Formation energy and minimum direct gap across crystals of four elements

The rows hold 9 crystals of four elements. Their formation energy and minimum direct gap are calculated values, obtained with PBE in VASP. Unlike the other values, mean atomic mass is taken directly from the formula.

| crystal | structure | formation energy (eV/atom) | mean atomic mass (u) | minimum direct gap (eV) |
|---|---|---|---|---|
| YGa2B3N6 | P3m1 | −0.340 | 29 | 1.152 |
| Al4Ga3As3P4 | R3m | −0.484 | 48 | 1.186 |
| YSc2Ga2N5 | R3m | −1.035 | 39 | 1.491 |
| Zn2CdSnO4 | Pm | −1.182 | 53 | 1.343 |
| YSc4AlN6 | C2 | −1.651 | 32 | 1.048 |
| ZrHfGe2O6 | P4/mmm | −2.125 | 51 | 1.422 |
| LuInSi2O7 | C2 | −2.724 | 42 | 3.344 |
| Hf2SiSnO8 | Cmm2 | −2.736 | 53 | 2.728 |
| CsLaZr2O6 | Amm2 | −3.155 | 55 | 3.417 |

- Sort the rows by minimum direct gap, and the formation energy mostly falls.
- Al4Ga3As3P4 breaks the tendency. With 1.186 eV, its minimum direct gap is larger than the 1.048 eV of YSc4AlN6. Its formation energy of −0.484 eV/atom is higher than the −1.651 eV/atom of YSc4AlN6.
- No crystal in the table exceeds CsLaZr2O6 in minimum direct gap, at 3.417 eV. None falls below YSc4AlN6, at 1.048 eV.
- The 5 crystals that contain oxygen have a mean minimum direct gap of 2.451 eV. The others average 1.219 eV.